## Results for crystals that contain germanium: volume per atom and minimum direct gap

Calculations with r2SCAN+rVV10 in VASP have given us the volume per atom and minimum direct gap of 9 crystals that contain germanium, which are set out in the table below. The mean atomic mass depends only on the formula, so it is not an outcome of the calculations.

| crystal | structure | mean atomic mass (u) | volume per atom (Å³) | minimum direct gap (eV) |
|---|---|---|---|---|
| Si3Ge4Sn | R3m | 61.69 | 22.973 | 0.16 |
| PdGeTe3 | C2/m | 112.37 | 30.270 | 0.28 |
| Si2GeSn | P-4m2 | 61.88 | 24.132 | 0.45 |
| GeSnTe2 | Cm | 111.63 | 29.642 | 0.50 |
| SiGe | Pmm2 | 50.36 | 21.288 | 0.82 |
| Hf3Ge3N8 | R3 | 61.82 | 13.173 | 1.80 |
| Ge3N4 | P6_3/m | 39.13 | 12.534 | 2.51 |
| TlAgGeF6 | F-43m | 55.43 | 16.638 | 3.46 |
| GeC | R3m | 42.32 | 12.028 | 3.54 |

Looking across the table, the minimum direct gap and the volume per atom mostly move in opposite directions, so that a larger minimum direct gap usually comes with a smaller volume per atom. Against this trend, GeSnTe2 combines a larger minimum direct gap than Si3Ge4Sn (0.50 eV versus 0.16 eV) with a volume per atom that is larger (29.642 Å³ versus 22.973 Å³).